Using GPAW with r2SCAN, density and mean nearest-neighbour distance were computed for 16 crystals that contain molybdenum, and these values make up the table below.

| crystal | structure | density (g/cm³) | mean nearest-neighbour distance (Å) |
|---|---|---|---|
| AlMoSi | P3_212 | 5.883 | 2.5789 |
| TiMoN2 | P-6 | 6.793 | 2.0061 |
| V2WMo | Heusler | 10.942 | 2.6595 |
| TiIr3Ru3Mo | P4mm | 14.910 | 2.6904 |
| Nb5MoAs3C3 | P3m1 | 8.039 | 2.3323 |
| CoPtMo2 | P3m1 | 12.704 | 2.6587 |
| RuMo2Si6 | P-3m1 | 5.540 | 2.4628 |
| BaSr3Ca2Mo2O12 | P-4m2 | 5.040 | 2.1401 |
| ZrMoCN | P3m1 | 7.576 | 2.2267 |
| ZrTi2MoSi4 | Pmm2 | 5.220 | 2.5697 |
| NbMoN2 | P-6m2 | 8.682 | 2.1896 |
| V2MoO8 | Cmm2 | 3.736 | 1.7174 |
| HfMoSi4 | Cmme | 7.242 | 2.6124 |
| NbMo | R-3m | 9.110 | 2.7349 |
| AuMo | CsCl type | 14.528 | 2.7912 |
| TaNbMo2As8 | Cm | 8.388 | 2.5777 |

- If the rows are compared pairwise, the one with the larger mean nearest-neighbour distance usually also has the higher density.
- Against the tendency, AlMoSi combines a larger mean nearest-neighbour distance than NbMoN2 (2.5789 Å against 2.1896 Å) with a density that is lower (5.883 g/cm³ against 8.682 g/cm³).
- The mean nearest-neighbour distance ranges from 1.7174 Å for V2MoO8 up to 2.7912 Å for AuMo.